**Volume per atom and minimum optical phonon frequency of crystals of space group Pmmn**

Here is a table of 10 crystals of space group Pmmn with their volume per atom and minimum optical phonon frequency, all calculated with r2SCAN in VASP 6.6.1.

| crystal | volume per atom (Å³) | min. optical phonon at Γ (cm⁻¹) |
|---|---|---|
| RuB2 | 9.0 | 138 |
| TiTaC2 | 10.7 | 120 |
| MgCdO2 | 11.3 | 97 |
| NiSi | 11.3 | 181 |
| CaMgO2 | 11.6 | 83 |
| AlNi | 11.9 | 75 |
| AlCu | 13.2 | 123 |
| AlAg | 16.3 | 99 |
| Ag3Sn | 18.8 | 62 |
| SnPbTeS | 29.5 | -60 |

Crystals with a larger volume per atom tend to have a lower minimum optical phonon frequency, though this is a tendency rather than a strict rule. AlCu goes against this. Its volume per atom is larger than that of MgCdO2 (13.2 Å³ against 11.3 Å³), yet its minimum optical phonon frequency is higher (123 cm⁻¹ against 97 cm⁻¹). Looking at the minimum optical phonon frequency, the range runs from -60 cm⁻¹ for SnPbTeS up to 181 cm⁻¹ for NiSi.

If you see a negative number among the phonon frequencies, read it as an imaginary frequency. That tells you the structure is not stable as it stands.